**Crystals of space group C2: band gap and effective electron mass**

For 16 crystals of space group C2, the table gives the band gap and effective electron mass as PBEsol calculations in SIESTA yield them.

```
crystal       band gap (eV)  electron mass (mₑ)
LuYSi2O7               4.72               0.484
Si3GeO8                4.67               0.781
SiGe3O8                3.76               0.605
Li4AlGa3O8             3.40               0.424
SnC2O6                 2.64               0.689
ZnAl4CdSe8             2.15               0.177
BaTi2O5                2.07               0.979
HfSi2Ge3N8             1.74               0.349
ZnGa4CdSe8             1.37               0.127
ZnHgSiSe2S2            1.18               0.180
Mg4Hg2Te4SeS           1.13               0.122
Zn2Ga3InTe8            1.01               0.098
ZnIn4CdSe8             0.85               0.096
Mg2Ge2SbAs2P           0.57               0.067
Zn4Hg2Te4SeS           0.33               0.044
ZnHg2Te3               0.30               0.249
```

The band gap and the effective electron mass mostly rise together in this table. LuYSi2O7 and BaTi2O5 run against this trend: LuYSi2O7 has the larger band gap (4.72 eV against 2.07 eV), yet its effective electron mass is smaller, 0.484 mₑ against 0.979 mₑ. A mean effective electron mass of 0.660 mₑ characterizes the 6 crystals that contain oxygen, while the remaining crystals average 0.151 mₑ. BaTi2O5 has the largest effective electron mass in the table, 0.979 mₑ, and Zn4Hg2Te4SeS the smallest, 0.044 mₑ. Down one group of the periodic table, with only one element changing, the effective electron mass falls at each step: ZnAl4CdSe8 0.177 mₑ, ZnGa4CdSe8 0.127 mₑ, ZnIn4CdSe8 0.096 mₑ.